Calculated band gaps for crystals of space group Cmmm that contain tin

For 6 crystals of space group Cmmm that contain tin, I calculated band gaps with LDA in VASP, and the table collects them. Structures came from an earlier relaxation with PBE. Unlike the other columns, the mean atomic mass follows from the formula alone.

\begin{tabular}{lrr}
\hline
crystal & mean atomic mass (u) & band gap (eV) \\
\hline
Fe3Co2NiSn6 & 88.03 & 0.00 \\
Fe3CoNi2Sn6 & 88.01 & 0.00 \\
Ni3Cu2AgSn2 & 81.06 & 0.00 \\
Ba3Zr2SnO9 & 57.14 & 3.49 \\
Ba3Ti2SnO9 & 51.36 & 2.14 \\
GeSnO4 & 42.56 & 0.65 \\
\hline
\end{tabular}

By and large, the band gap is smaller for crystals whose mean atomic mass is higher. Against the tendency, Ba3Zr2SnO9 and GeSnO4 stand the other way round in band gap: Ba3Zr2SnO9 has the higher mean atomic mass (57.14 u vs. 42.56 u), but a band gap of 3.49 eV, which is larger than 0.65 eV.